The table below lists the band gap and lattice parameter a of 11 crystals with the wurtzite structure, as calculated with rSCAN in GPAW.

| crystal | band gap (eV) | a (Å) |
|---|---|---|
| AlSb | 1.4 | 4.351 |
| GeSn | 0.0 | 4.315 |
| HgS | 0.0 | 4.206 |
| InP | 1.1 | 4.162 |
| CdS | 1.6 | 4.153 |
| GaAs | 0.9 | 4.004 |
| ZnSe | 1.9 | 3.991 |
| AlP | 2.3 | 3.862 |
| ZnO | 1.3 | 3.230 |
| GaN | 2.3 | 3.214 |
| LiF | 8.4 | 3.102 |

In this set, the lattice parameter a is largest for AlSb and smallest for LiF, with values of 4.351 Å and 3.102 Å. As a rule, the crystals with the larger lattice parameter a are those with the smaller band gap. An exception is found in AlSb and GaAs: AlSb has the larger lattice parameter a of the two (4.351 Å against 4.004 Å), yet its band gap is larger than that of GaAs (1.4 eV against 0.9 eV).